The table lists density of states near the Fermi level and defect formation energy for 10 gold vacancies in crystals that contain gold, all calculated with PBEsol in Quantum ESPRESSO.

```
crystal     crystal structure                                                                 defect  DOS within 0.4 eV of the Fermi level (states/eV per atom)  defect formation energy (eV)
Co3Au              Cu3Au type                                           Au vacancy, cell of 31 atoms                                                       1.16                           2.8
Y3Au2                  P4/mbm                                           Au vacancy, cell of 29 atoms                                                       1.13                           2.5
In4AuPt                  R-3m                                           Au vacancy, cell of 23 atoms                                                       0.41                           1.4
GaAu5                     R32                  Au vacancy (next to 10 Au and 2 Ga), cell of 23 atoms                                                       0.35                           0.4
Li3Au                   Fm-3m                                           Au vacancy, cell of 31 atoms                                                       0.35                           1.7
Au5Sb                     R32                  Au vacancy (next to 10 Au and 2 Sb), cell of 23 atoms                                                       0.32                           0.4
Au2PbP2                  Cmcm                             Au vacancy (2-fold site), cell of 29 atoms                                                       0.32                           1.1
NaLiAu2Ge2               Imm2                                           Au vacancy, cell of 23 atoms                                                       0.28                           1.3
Ag3Au5                 I4/mmm                   Au vacancy (next to 4 Ag and 8 Au), cell of 31 atoms                                                       0.27                           0.9
Au                     I4/mmm  Au vacancy, +1.6% biaxial strain in the (001) plane, cell of 26 atoms                                                       0.26                           0.6
```

Set side by side, density of states near the Fermi level and defect formation energy mostly move in the same direction, a higher density of states near the Fermi level going with a higher defect formation energy. An exception is the Au vacancy in GaAu5 against the Au vacancy in NaLiAu2Ge2. Its density of states near the Fermi level is higher (0.35 states/eV per atom against 0.28 states/eV per atom), yet its defect formation energy is lower (0.4 eV against 1.3 eV).